**Table of maximum zone-centre phonon frequency without LO shift and mean nearest-neighbour distance for crystals of space group I4_1md**

Each row gives the maximum zone-centre phonon frequency without LO shift and mean nearest-neighbour distance of one of 10 crystals of space group I4_1md, as calculated with PBEsol in the unnamed code.

| crystal | max. phonon at Γ, no LO shift (cm⁻¹) | mean nearest-neighbour distance (Å) |
|---|---|---|
| VSiO4 | 853.8 | 1.7784 |
| SiGeO4 | 878.3 | 1.7883 |
| TiSiO4 | 872.4 | 1.7899 |
| GaIrO4 | 747.1 | 1.9281 |
| InIrO4 | 739.5 | 1.9539 |
| HfTiO4 | 797.6 | 1.9635 |
| HfNbCN | 637.9 | 2.2106 |
| NbP | 389.5 | 2.5188 |
| In2Se3 | 241.7 | 2.5566 |
| LaGaGe | 259.9 | 2.6976 |

The highest maximum zone-centre phonon frequency without LO shift in the table belongs to SiGeO4 (878.3 cm⁻¹), the lowest to In2Se3 (241.7 cm⁻¹). Maximum zone-centre phonon frequency without LO shift and mean nearest-neighbour distance tend to move in opposite directions in this table. Compare SiGeO4 with VSiO4: maximum zone-centre phonon frequency without LO shift 878.3 cm⁻¹ against 853.8 cm⁻¹, mean nearest-neighbour distance 1.7883 Å against 1.7784 Å. The maximum zone-centre phonon frequency without LO shift of SiGeO4 is higher, yet its mean nearest-neighbour distance is larger. The 6 crystals that contain oxygen have a mean maximum zone-centre phonon frequency without LO shift of 814.8 cm⁻¹, the others one of 382.2 cm⁻¹.